**Crystals that contain cobalt: mean nearest-neighbour distance and density**

For 9 crystals that contain cobalt, the table reports the mean nearest-neighbour distance and density. These are calculated values: LAMMPS was used with EAM throughout.

```
crystal	structure	mean nearest-neighbour distance (Å)	density (g/cm³)
AlCoNi	half-Heusler	2.3481	6.024
Co2Cu	I4/mcm	2.3269	8.303
TaCo2	cubic Laves	2.5375	12.699
Fe2CoNi8Pt	Amm2	2.4742	10.382
CoNiPd2	Pmmm	2.6363	10.429
CoW15	Pm-3m	2.7191	18.619
FeCo	Amm2	2.4502	8.390
Fe4Co5Pd	Cmmm	2.4470	8.862
FeCoPt	P3m1	2.5282	13.947
```

CoW15 has the highest density in this set, 18.619 g/cm³, while AlCoNi has the lowest, 6.024 g/cm³. There is a tendency, with some exceptions, for the density to be higher in crystals where the mean nearest-neighbour distance is larger. Compare CoNiPd2 with FeCoPt. Although CoNiPd2 has the larger mean nearest-neighbour distance (2.6363 Å, against 2.5282 Å for FeCoPt), its density of 10.429 g/cm³ is lower than the 13.947 g/cm³ of FeCoPt.